### Crystals that contain silicon, calculated band gaps

Set: 14 crystals that contain silicon. Quantities: band gaps. Source: HSE06@PBE calculations in GPAW 26.7.0. Geometry relaxation was done separately, using PBE. The column of mean atomic mass needs no calculation. The formula fixes it.

```
crystal            band gap (eV)  mean atomic mass (u)
ZnAg2SiSe4 (I-4)            1.72                  78.1
HfSiGeSn3N8 (Pm)            2.09                  53.4
ZrHfSiGeS8 (I-4)            1.10                  52.2
SiGe (Pmma)                 0.85                  50.4
SiSn2PbO8 (C2)              1.75                  50.1
HfSi2N4 (Cc)                3.14                  41.5
ZrHfSi2O8 (I-4m2)           6.82                  37.8
SiGe3C4 (P-43m)             2.52                  36.8
SiSn2CO8 (C2)               4.20                  33.8
ZrSi2SnO8 (P1)              5.10                  32.8
Si2GeSnO8 (R3m)             4.94                  31.3
ZnSiO3 (R-3)                5.50                  28.3
Si5GeC6 (P31m)              3.28                  23.8
Si2CO6 (C222)               7.82                  18.2
```

- In most cases, where the mean atomic mass is higher, the band gap is smaller.
- ZrHfSi2O8 goes against this. Its mean atomic mass is higher than that of Si5GeC6 (37.8 u against 23.8 u). Yet its band gap is larger (6.82 eV against 3.28 eV).
- Group 1: the 7 crystals that contain oxygen, mean band gap 5.16 eV. Group 2: all others, mean band gap 2.10 eV.